## Change in volume per atom and distance to the site's neighbours of point defects in crystals that contain carbon

Collected below are 9 point defects in crystals that contain carbon and their change in volume per atom and distance to the site's neighbours, each value the result of a PET-OMAD-S calculation in UPET 0.3.1.

| crystal | crystal structure | defect | change in volume (%) | mean distance to neighbours (Å) |
|---|---|---|---|---|
| ZrHfCN | P3m1 | 11.1% W | -1.3 | 2.2168 |
| TaSiC2 | P3m1 | V-doped, cell of 36 atoms | 0.2 | 1.9831 |
| TaVC | P3m1 | B-doped, cell of 27 atoms | 0.7 | 2.1427 |
| Nb3W3C5 | Cm | 11.1% Sc | 0.8 | 2.2072 |
| MoSiC2 | R3m | Al-doped, cell of 28 atoms | 1.3 | 2.0059 |
| Nb4AlC3 | P6_3/mmc | 12.5% Hf | 1.5 | 2.2001 |
| Si3C | R-3m | P-doped, cell of 32 atoms | 3.9 | 2.2976 |
| Ti2GeC | P6_3/mmc | 25% Si | 5.0 | 2.6248 |
| Nb2Si3C5 | P3m1 | 16.7% Sb | 11.3 | 2.4116 |

Where the change in volume per atom is larger, the distance to the site's neighbours is mostly larger too. The tendency has exceptions, among them Al-doped MoSiC2 and ZrHfCN with 11.1% W. Although the change in volume per atom of Al-doped MoSiC2 is larger, at 1.3 % against -1.3 %, its distance to the site's neighbours is smaller: 2.0059 Å against 2.2168 Å. Nb2Si3C5 with 16.7% Sb tops the list for change in volume per atom with 11.3 %, while ZrHfCN with 11.1% W comes last with -1.3 %.